# Table of bulk modulus and volume per atom: crystals that contain tin

We calculated the bulk modulus and volume per atom of 13 crystals that contain tin with PET-OMat-S in UPET and give the results in the table.

| crystal | structure | bulk modulus (GPa) | volume per atom (Å³) |
|---|---|---|---|
| Li2WSnO6 | R3 | 129.75 | 10.86 |
| Co6GeSnC2 | P4/mmm | 207.64 | 10.90 |
| Si8GeSnC10 | C222 | 191.34 | 11.15 |
| SnO2 | fluorite | 175.13 | 11.38 |
| Mg2GeSnN4 | Pc | 128.11 | 13.20 |
| Fe2NiSn | Ama2 | 114.62 | 13.67 |
| Cu2Ag3PdSn2 | Pm | 93.14 | 17.25 |
| Sn2PN | R-3m | 92.26 | 17.93 |
| CuAg4PdSn2 | Pm | 87.38 | 18.03 |
| ZnCu2SnTeSe2S | P1 | 55.26 | 24.20 |
| Ge7Sn8C | F-43m | 49.49 | 28.12 |
| SiGe2Sn3 | Imm2 | 47.21 | 29.07 |
| SiGeSn3 | R3m | 43.98 | 30.47 |

The bulk modulus ranges from 43.98 GPa for SiGeSn3 up to 207.64 GPa for Co6GeSnC2. Sorting by bulk modulus roughly sorts by volume per atom as well, but in the opposite direction. This does not hold for Si8GeSnC10 against Li2WSnO6. With 191.34 GPa its bulk modulus is higher than the 129.75 GPa of Li2WSnO6, but its volume per atom is larger: 11.15 Å³ compared with 10.86 Å³. Taking only the 3 crystals that contain carbon, the mean bulk modulus comes to 149.49 GPa, against 96.68 GPa for the remaining ones.